**Band gap and effective electron mass of crystals that contain tin**

Below you will find 9 crystals that contain tin, together with their band gap and effective electron mass. These numbers were calculated using SIESTA and PBE+U. Before these calculations, the crystal structures were relaxed with a different method, PBE.

```
crystal           band gap (eV)  electron mass (mₑ)
SnO2 (C222_1)               2.2               0.760
Ca2TiSnO6 (Pmm2)            2.4               0.601
GeSnO3 (Amm2)               0.8               0.362
SrTi2SnO6 (P4mm)            1.6               1.026
GeSnO4 (Pmn2_1)             0.4               0.154
HfGeSn2O8 (Imm2)            1.3               0.236
Nb2NiSnO8 (C2/m)            2.9               1.721
SnO2 (P4_2/nmc)             0.7               0.136
CoGeSnO4 (Pm)               1.3               1.096
```

- In most cases, a crystal whose band gap is larger also has a larger effective electron mass.
- Compare Ca2TiSnO6 with CoGeSnO4. Although Ca2TiSnO6 has the larger band gap of the two (2.4 eV and 1.3 eV), its effective electron mass of 0.601 mₑ is smaller than the 1.096 mₑ of CoGeSnO4.
- The effective electron mass ranges from 0.136 mₑ for SnO2 (P4_2/nmc) up to 1.721 mₑ for Nb2NiSnO8.